Listed are 14 crystals that contain phosphorus with their band gap, mean nearest-neighbour distance and density, as calculated with BLYP in VASP. The mean atomic mass column follows directly from each formula and was not calculated.

```
crystal         structure  band gap (eV)  mean nearest-neighbour distance (Å)  density (g/cm³)  mean atomic mass (u)
B2PN                 P3m1           1.10                               1.7164              3.0                    17
AgPN2               I-42d           1.86                               1.8626              5.9                    42
BP               wurtzite           1.55                               1.9837              2.9                    21
BP            zinc blende           1.58                               1.9893              2.9                    21
B2AsP               P-4m2           1.33                               2.0324              4.0                    32
Al2PN                R-3m           0.00                               2.2668              3.3                    25
MgSiP2              I-42d           1.74                               2.3679              2.2                    29
Sr2Ti2P2OF2        I4/mmm           0.00                               2.3868              4.0                    43
AlP              wurtzite           2.17                               2.4066              2.2                    29
GaP              wurtzite           1.05                               2.4228              3.8                    50
Ta5NbP6               P-6           0.00                               2.4839              8.5                    99
LiZnP        half-Heusler           1.18                               2.5361              3.4                    34
Li2Zn2AsP           P-4m2           0.66                               2.5711              3.9                    42
Y3ZnTlP4            P-43m           1.21                               2.6765              3.8                    73
```

Of the crystals listed, Y3ZnTlP4 has the largest mean nearest-neighbour distance (2.6765 Å) and B2PN the smallest mean nearest-neighbour distance (1.7164 Å). Crystals with a larger mean nearest-neighbour distance mostly have a higher mean atomic mass.

One exception is Al2PN compared with AgPN2: its mean nearest-neighbour distance is larger (2.2668 Å against 1.8626 Å), but its mean atomic mass is lower (25 u against 42 u). Down the group, the mean nearest-neighbour distance grows steadily: BP (wurtzite) 1.9837 Å, AlP 2.4066 Å, GaP 2.4228 Å.